## Calculated density of states near the Fermi level and lattice parameter a of crystals of space group I4mm that contain sulfur

For 6 crystals of space group I4mm that contain sulfur, the density of states near the Fermi level and lattice parameter a were calculated with PBE, using CP2K 2026.2. The results are collected in the following table. The mean atomic mass was derived from the formula of each crystal rather than from the calculations.

```
crystal    DOS within 0.2 eV of the Fermi level (states/eV per atom)  mean atomic mass (u)   a (Å)
ZrMoS5                                                         0.530                  49.6  6.5312
TaNbS5                                                         0.448                  62.0  6.5089
HfMoS5                                                         0.545                  62.1  6.4959
ZnPb2TeS2                                                      0.191                 111.9  4.0880
TaVS5                                                          0.585                  56.0  6.3312
HgPb2TeS2                                                      0.308                 134.5  4.2018
```

Crystals with a larger lattice parameter a tended to have a lower mean atomic mass. This did not hold for TaNbS5 and TaVS5. The lattice parameter a of TaNbS5 was larger (6.5089 Å against 6.3312 Å), while its mean atomic mass was higher (62.0 u against 56.0 u). Among the crystals of the table, ZrMoS5 had the largest lattice parameter a, at 6.5312 Å, and ZnPb2TeS2 the smallest, at 4.0880 Å.